# Calculated lattice parameter a, effective hole mass and formation energy for crystals of space group P3m1

9 crystals of space group P3m1. Columns: lattice parameter a, effective hole mass and formation energy. Values calculated with PBE+D3(BJ), run in GPAW 26.7.0.

```json
[
  {"crystal": "AlGa2As3", "a (Å)": 4.03, "hole mass (mₑ)": 0.123, "formation energy (eV/atom)": -0.34},
  {"crystal": "Sn4Se3S5", "a (Å)": 3.73, "hole mass (mₑ)": 0.583, "formation energy (eV/atom)": -0.48},
  {"crystal": "GaIn3Se4", "a (Å)": 3.95, "hole mass (mₑ)": 0.130, "formation energy (eV/atom)": -0.49},
  {"crystal": "Al2Ga6TeSe7", "a (Å)": 3.81, "hole mass (mₑ)": 0.275, "formation energy (eV/atom)": -0.55},
  {"crystal": "Al3Ga5Te2Se3S3", "a (Å)": 3.78, "hole mass (mₑ)": 0.299, "formation energy (eV/atom)": -0.57},
  {"crystal": "Al6Ga2Te2Se3S3", "a (Å)": 3.76, "hole mass (mₑ)": 0.317, "formation energy (eV/atom)": -0.58},
  {"crystal": "HgPbI4", "a (Å)": 4.40, "hole mass (mₑ)": 0.855, "formation energy (eV/atom)": -0.75},
  {"crystal": "ZnPbI4", "a (Å)": 4.22, "hole mass (mₑ)": 0.800, "formation energy (eV/atom)": -0.83},
  {"crystal": "WMo3Se2S6", "a (Å)": 3.18, "hole mass (mₑ)": 1.185, "formation energy (eV/atom)": -0.92}
]
```

HgPbI4 has the largest lattice parameter a in the table, 4.40 Å. WMo3Se2S6 has the smallest, 3.18 Å. The table gives no clear link between effective hole mass and lattice parameter a. Averaged over the 6 crystals that contain selenium, the lattice parameter a is 3.70 Å. Over the rest it is 4.22 Å.